**Fermi velocity and mean nearest-neighbour distance in a set of crystals that contain aluminium**

This table gives calculated values of the Fermi velocity and mean nearest-neighbour distance for 10 crystals that contain aluminium, with every calculation done in SIESTA at the PBE level.

```
crystal,mean Fermi velocity (×10⁵ m/s),mean nearest-neighbour distance (Å)
LiY2Al (Heusler),2.32,3.1612
Mg3Al (Cu3Au type),10.27,3.1069
TaAl (P4/mmm),6.02,2.8355
ZnAl2 (P-3m1),12.86,2.8137
LiAlAg2 (Heusler),12.09,2.7547
Al2Mo (P4/mmm),4.17,2.6717
Al2CuIr (P4/mmm),6.85,2.5915
Al2FeRh (Heusler),3.94,2.5499
Al2CdCu (P-3m1),9.96,2.5375
LiAl2Cu (P-3m1),9.37,2.4993
```

The Fermi velocity does not follow the mean nearest-neighbour distance in any obvious pattern across this set of crystals.